**Crystals of space group P-3m1 that contain platinum and their lattice parameter c, mean nearest-neighbour distance and minimum optical phonon frequency**

We calculated lattice parameter c, mean nearest-neighbour distance and minimum optical phonon frequency for 6 crystals of space group P-3m1 that contain platinum with PBE, using CP2K, and put the results in the table below.

```
crystal	c (Å)	mean nearest-neighbour distance (Å)	min. optical phonon at Γ (cm⁻¹)
Rb2PtSi2	6.6642	2.7320	15
Al3Pt2	5.2284	2.5292	105
Al2CuPt	5.1562	2.5647	123
Rb2PtGe2	6.8992	2.8019	13
PdPtSe2	5.7590	2.6564	55
NiPtTe2	5.4401	2.7337	64
```

The lattice parameter c ranking runs exactly opposite to the minimum optical phonon frequency ranking, crystal for crystal. Al2CuPt has the highest minimum optical phonon frequency here, 123 cm⁻¹. At the other end is Rb2PtGe2, with 13 cm⁻¹.